Computed mean nearest-neighbour distance, ionisation energy, minimum direct gap and electron affinity of films that contain sulfur

For 11 films that contain sulfur, the mean nearest-neighbour distance, ionisation energy, minimum direct gap and electron affinity were computed with SIESTA using PBE+D3(BJ). The values are collected in the table below.

| crystal | crystal structure | film | mean nearest-neighbour distance (Å) | ionisation energy (eV) | minimum direct gap (eV) | electron affinity (eV) |
|---|---|---|---|---|---|---|
| Li2SO4(001) | P2_1/c | 8.0 Å | 1.6233 | 7.131 | 5.894 | 1.3 |
| CdZnS2(11-20) | R3m | 4.0 Å | 2.3466 | 6.159 | 2.615 | 3.5 |
| Zn2Cd2TeS3(11-20) | – | 8 Å, Te at the surface | 2.4093 | 5.760 | 2.375 | 3.4 |
| MgCdSeS(11-20) | P3m1 | 12.5 Å | 2.4886 | 6.193 | 2.271 | 3.9 |
| CdHgS2(11-20) | P3m1 | 4.2 Å | 2.4964 | 6.031 | 2.188 | 3.8 |
| Cd2SeS(11-20) | P3m1 | 6.4 Å | 2.5512 | 5.958 | 2.014 | 3.9 |
| ZnHgSeS(11-20) | P3m1 | 6.2 Å | 2.4158 | 5.915 | 1.851 | 4.1 |
| Ba2SO(11-20) | R-3m | 6.2 Å | 2.7168 | 2.790 | 1.655 | 1.2 |
| CdS(10-10) | wurtzite | 10.7 Å | 2.5044 | 6.037 | 1.646 | 4.4 |
| BaS2(001) | Cmcm | 15.0 Å | 2.4929 | 3.564 | 1.491 | 2.9 |
| In2CuPS2(100) | I-4m2 | 8.0 Å | 2.4166 | 4.706 | 0.361 | 4.4 |

Within this set, Li2SO4(001) shows the largest minimum direct gap and In2CuPS2(100) the smallest. Where the minimum direct gap is larger, the ionisation energy is usually higher too. The tendency is not without exceptions. Thus Zn2Cd2TeS3(11-20) has a larger minimum direct gap than CdS(10-10) (2.375 eV against 1.646 eV), yet its ionisation energy is lower: 5.760 eV compared with 6.037 eV. A further exception is provided by Ba2SO(11-20) and In2CuPS2(100). Although Ba2SO(11-20) has the larger minimum direct gap (1.655 eV against 0.361 eV), its ionisation energy is lower than that of In2CuPS2(100) (2.790 eV against 4.706 eV). Between Ba2SO(11-20) and CdS(10-10), the minimum direct gap hardly differs (1.655 eV compared with 1.646 eV), while the ionisation energy differs markedly (2.790 eV compared with 6.037 eV).